We calculated the mean nearest-neighbour distance and surface energy of 14 films with (001) faces using MEAM as implemented in LAMMPS 22 Jul 2025. The table below collects the values.

\begin{tabular}{lrrrr}
\hline
crystal & crystal structure & film & mean nearest-neighbour distance (Å) & surface energy (J/m²) \\
\hline
FeNi2(001) & I4/mmm & 15.9 Å & 2.47 & 2.09 \\
AlN(001) & rock salt & 22.2 Å & 2.04 & 1.58 \\
CoPd(001) & Fd-3m & 3.8 Å & 2.49 & 1.94 \\
Pt2Mo(001) & Immm & 4.1 Å & 2.77 & 2.89 \\
Cu2Pt(001) & I4/mmm & 9.8 Å & 2.57 & 1.18 \\
Al(001) & fcc & 18.1 Å & 2.86 & 0.85 \\
FeCo4(001) & Immm & 6.3 Å & 2.43 & 2.06 \\
NiCu(001) & C2/m & 3.8 Å & 2.45 & 1.41 \\
Al2Ni(001) & Immm & 12.0 Å & 2.54 & 1.12 \\
Cu4Pt(001) & Immm & 13.0 Å & 2.53 & 1.37 \\
Mg(001) & fcc & 20.3 Å & 3.19 & 0.80 \\
Ag(001) & fcc & 6.1 Å & 2.84 & 0.97 \\
MgAl4(001) & C2/m & 12.5 Å & 2.85 & 0.80 \\
Fe(001) & Fd-3m & 4.4 Å & 2.36 & 2.37 \\
\hline
\end{tabular}

- The mean nearest-neighbour distance and the surface energy tended to move in opposite directions in this table.
- A counterexample came from Pt2Mo(001) and NiCu(001): with 2.77 Å the mean nearest-neighbour distance of Pt2Mo(001) was larger than the 2.45 Å of NiCu(001), but its surface energy of 2.89 J/m² was higher than 1.41 J/m².
- A similar departure appeared when FeNi2(001) was set beside AlN(001). Although the mean nearest-neighbour distance of FeNi2(001) was larger, at 2.47 Å to 2.04 Å, its surface energy was higher, at 2.09 J/m² against 1.58 J/m².
- For the 3 crystals that contain iron, the average surface energy was 2.17 J/m². The remaining crystals averaged 1.36 J/m².